**Computed product of resistivity and mean free path, maximum zone-centre phonon frequency without LO shift and Drude plasma energy for crystals of three elements**

For this table we took 7 crystals of three elements and ran PBE calculations in VASP 6.6.1 to get their product of resistivity and mean free path, maximum zone-centre phonon frequency without LO shift and Drude plasma energy.

| crystal | structure | resistivity × mean free path (×10⁻¹⁶ Ω m²) | max. phonon at Γ, no LO shift (cm⁻¹) | Drude plasma energy (eV) |
|---|---|---|---|---|
| TiMoC | P3m1 | 20.729 | 647 | 2.136 |
| TaVN2 | P3m1 | 24.766 | 620 | 2.693 |
| TaMoN | R3m | 9.515 | 602 | 4.609 |
| CdNi3C | Pm-3m | 12.110 | 507 | 3.320 |
| TaCo2Ag | P4/mmm | 40.032 | 252 | 2.586 |
| MgCd2Ag | Heusler | 10.717 | 190 | 7.976 |
| CuAgSn2 | P-3m1 | 10.285 | 182 | 7.313 |

When we lined up maximum zone-centre phonon frequency without LO shift against Drude plasma energy, the crystals with a higher maximum zone-centre phonon frequency without LO shift mostly had a lower Drude plasma energy, though not in every case. An exception we marked was TaMoN. Its maximum zone-centre phonon frequency without LO shift of 602 cm⁻¹ was higher than the 252 cm⁻¹ of TaCo2Ag, but its Drude plasma energy of 4.609 eV came out higher than the 2.586 eV of TaCo2Ag. TiMoC stood out with the highest maximum zone-centre phonon frequency without LO shift of the set, 647 cm⁻¹, and CuAgSn2 with the lowest maximum zone-centre phonon frequency without LO shift, 182 cm⁻¹.